Here we look at 9 crystals of two elements. For each one, the table gives the density and mean nearest-neighbour distance as calculated with vdW-DF3-opt1 using Quantum ESPRESSO.

```
crystal          density (g/cm³)  mean nearest-neighbour distance (Å)
SiS2 (rutile)              2.915                                 2.25
GaN (P4_2/mnm)             5.794                                 1.92
PtRu (P4/mmm)             17.205                                 2.71
ZnTe (wurtzite)            5.686                                 2.63
InMo3 (P4/mmm)             9.915                                 2.74
BaC2 (C2/m)                3.947                                 1.82
PbS (CsCl type)            8.466                                 3.12
ZrS3 (P2_1/m)              3.807                                 2.35
BN (Fmm2)                  2.311                                 1.45
```

Looking down the column, PbS has the largest mean nearest-neighbour distance in the table (3.12 Å), while BN has the smallest (1.45 Å). One trend stands out: when the mean nearest-neighbour distance is larger, the density is in most cases higher too.

Not every pair follows it. Compare SiS2 and BaC2: the mean nearest-neighbour distance of SiS2 is 2.25 Å, that of BaC2 is 1.82 Å, but for the density we find 2.915 g/cm³ for SiS2 and 3.947 g/cm³ for BaC2, so the density of SiS2 is lower. Another counterexample comes from PbS and PtRu. If you look at the mean nearest-neighbour distance, PbS has the larger value (3.12 Å against 2.71 Å). Now look at the density. Here PbS has 8.466 g/cm³ and PtRu has 17.205 g/cm³, so the density of PbS is lower than that of PtRu. Look at PtRu next to InMo3. Both have about the same mean nearest-neighbour distance (2.71 Å against 2.74 Å), but the density is 17.205 g/cm³ for PtRu and 9.915 g/cm³ for InMo3.